Table of minimum optical phonon frequency, mean nearest-neighbour distance and entropy at 298 K for crystals of two elements

Listed below are 13 crystals of two elements. For each, the minimum optical phonon frequency, mean nearest-neighbour distance and entropy at 298 K were calculated with PBE, using VASP.

| crystal | structure | min. optical phonon at Γ (cm⁻¹) | mean nearest-neighbour distance (Å) | entropy at 298 K (J/(K·mol of atoms)) |
|---|---|---|---|---|
| ScAl3 | Cu3Au type | 230.01 | 2.90 | 24.1 |
| LiAl3 | Cu3Au type | 208.16 | 2.85 | 25.0 |
| Al2Au | antifluorite | 218.86 | 2.62 | 31.2 |
| Al2Pt | antifluorite | 228.96 | 2.57 | 30.1 |
| Al2Cu | antifluorite | 254.62 | 2.51 | 26.5 |
| Ir2P | antifluorite | 177.28 | 2.42 | 31.5 |
| Ru2P | antifluorite | 198.04 | 2.40 | 30.2 |
| CaF2 | fluorite | 233.62 | 2.39 | 24.3 |
| Si7Ge | P-43m | 118.53 | 2.38 | 21.0 |
| ZrH2 | I4/mmm | 1017.44 | 2.08 | 11.6 |
| Be2B | antifluorite | 482.46 | 1.98 | 9.1 |
| NbH2 | fluorite | 1071.34 | 1.97 | 11.6 |
| Be2C | antifluorite | 634.11 | 1.88 | 6.5 |

In most cases, the crystal with the larger mean nearest-neighbour distance also has the higher entropy at 298 K. Some pairs break this pattern. Against the trend, the entropy at 298 K of ScAl3 is lower than that of Ir2P, at 24.1 J/(K·mol of atoms) against 31.5 J/(K·mol of atoms). This holds although the mean nearest-neighbour distance of ScAl3 is larger, at 2.90 Å against 2.42 Å. Among these crystals, the entropy at 298 K is highest for Ir2P (31.5 J/(K·mol of atoms)). It is lowest for Be2C (6.5 J/(K·mol of atoms)). The mean nearest-neighbour distance is almost equal for Ir2P (2.42 Å) and Si7Ge (2.38 Å). The entropy at 298 K is 31.5 J/(K·mol of atoms) for Ir2P and 21.0 J/(K·mol of atoms) for Si7Ge. Among the crystals, 5 contain aluminium. Their mean entropy at 298 K is 27.4 J/(K·mol of atoms), against 18.2 J/(K·mol of atoms) for the rest.